**Calculated band gaps of crystals that contain titanium**

For 13 crystals that contain titanium, the table gives the band gaps as we calculate them with WC, using GPAW. These calculations start from structures that we relax beforehand with PBEsol. Unlike the other columns, the mean atomic mass follows directly from the formula.

| crystal | mean atomic mass (u) | band gap (eV) |
|---|---|---|
| HfTiO4 (P2_1/m) | 48.4 | 2.83 |
| Ba2TiSnO6 (Amm2) | 53.7 | 2.23 |
| SrTiO3 (Imma) | 36.7 | 1.95 |
| SrTi2PbO6 (I4mm) | 48.7 | 1.94 |
| HfTiGe2O8 (C2/m) | 41.6 | 1.44 |
| TiSiC2 (P3m1) | 25.0 | 0.96 |
| Ti2GaCuS6 (R3) | 42.1 | 0.23 |
| TiTaAl2 (Cmmm) | 70.7 | 0.00 |
| HfTi3Si4 (Pm) | 54.3 | 0.00 |
| Hf2TiN3 (P-3m1) | 74.5 | 0.00 |
| Ti5Pd3Si8 (Pm) | 49.0 | 0.00 |
| Hf3Ti2MoN6 (Pm) | 67.6 | 0.00 |
| TiSnSe (P3m1) | 81.8 | 0.00 |

Sorting the rows by mean atomic mass shows that the band gap mostly drops along the way, so a higher mean atomic mass tends to mean a smaller band gap. HfTiO4 and TiSiC2 go against this tendency: HfTiO4 has the higher mean atomic mass (48.4 u against 25.0 u), yet its band gap is larger, 2.83 eV against 0.96 eV.

We split the table into the 5 crystals that contain oxygen and the others. The mean band gap is 2.08 eV for the first group and 0.15 eV for the second. The mean atomic mass of HfTiO4 is 48.4 u and that of Ti5Pd3Si8 is 49.0 u, almost the same, yet the band gap differs clearly, 2.83 eV against 0.00 eV.